Density of states near the Fermi level and surface energy of films that contain iridium

The table below lists the density of states near the Fermi level and surface energy of 9 films that contain iridium, which I calculated with PBE in VASP.

| crystal | crystal structure | film | DOS within 0.2 eV of the Fermi level (states/eV per atom) | surface energy (J/m²) |
|---|---|---|---|---|
| IrTe2(10-10) | CdI2 type | 6.8 Å | 0.35 | 0.534 |
| PtIrSi2(010) | P2_1/m | 3.6 Å | 0.51 | 1.359 |
| MnIrSi(010) | Pnma | 7.7 Å | 0.59 | 2.147 |
| CoNiIrSi6(100) | I4mm | 7.7 Å | 0.33 | 1.342 |
| CoNiCuIr(110) | Pmm2 | 8.5 Å | 1.26 | 1.871 |
| NiIr(110) | P4/mmm | 3.8 Å | 1.80 | 2.528 |
| NiIr2(0001) | CdI2 type | 19.2 Å | 1.40 | 1.973 |
| LaNiIrAs2(100) | P4/nmm | 8.7 Å | 0.65 | 0.930 |
| Al3NiRhIr(110) | P4mm | 4.2 Å | 0.59 | 1.843 |

The lowest surface energy belonged to IrTe2(10-10) (0.534 J/m²) and the highest surface energy to NiIr(110) (2.528 J/m²). There was a general tendency for a higher surface energy to go with a higher density of states near the Fermi level. One exception was PtIrSi2(010): its surface energy was higher than that of LaNiIrAs2(100) (1.359 J/m² against 0.930 J/m²), yet its density of states near the Fermi level was lower (0.51 states/eV per atom against 0.65 states/eV per atom). The comparison of MnIrSi(010) with CoNiCuIr(110) was one more case that did not follow the trend. The surface energy was higher for MnIrSi(010), at 2.147 J/m² compared with 1.871 J/m² for CoNiCuIr(110), yet the density of states near the Fermi level of MnIrSi(010) was lower, at 0.59 states/eV per atom compared with 1.26 states/eV per atom.